Calculations with the unnamed code at the r2SCAN+D3(BJ)-ATM level have now been completed for 12 crystals of two elements, and the table gives their maximum zone-centre phonon frequency without LO shift, mean nearest-neighbour distance and band gap.

| crystal | max. phonon at Γ, no LO shift (cm⁻¹) | mean nearest-neighbour distance (Å) | band gap (eV) |
|---|---|---|---|
| TiO2 (Fd-3m) | 1012.95 | 1.805 | 3.80 |
| SnO2 (P4_2/mnm) | 769.59 | 2.054 | 1.82 |
| Ta2S5 (C2/c) | 464.14 | 2.305 | 0.58 |
| K2S3 (Cmc2_1) | 463.84 | 2.510 | 1.59 |
| MgO (rock salt) | 408.00 | 2.096 | 5.79 |
| WSe2 (P6_3/mmc) | 310.08 | 2.530 | 1.17 |
| GaSe (P6_3mc) | 309.72 | 2.445 | 1.49 |
| GaSe (R3m) | 309.58 | 2.445 | 1.48 |
| InS (P6_3/mmc) | 295.21 | 2.522 | 1.28 |
| HfSe2 (P2_1/c) | 246.84 | 2.660 | 0.87 |
| InTe (P6_3/mmc) | 205.78 | 2.815 | 0.73 |
| Al2Sn (antifluorite) | 188.35 | 2.862 | 0.00 |

Ranked by maximum zone-centre phonon frequency without LO shift, TiO2 stands at the top with 1012.95 cm⁻¹ and Al2Sn at the bottom with 188.35 cm⁻¹. With some exceptions, the crystals whose maximum zone-centre phonon frequency without LO shift is higher show a smaller mean nearest-neighbour distance. For WSe2 and GaSe (R3m), things go the other way: WSe2 leads in maximum zone-centre phonon frequency without LO shift with 310.08 cm⁻¹ against 309.58 cm⁻¹, but its mean nearest-neighbour distance is larger, at 2.530 Å compared with 2.445 Å. Taking the 3 crystals that contain oxygen separately, their mean maximum zone-centre phonon frequency without LO shift is 730.18 cm⁻¹, and that of the others 310.39 cm⁻¹.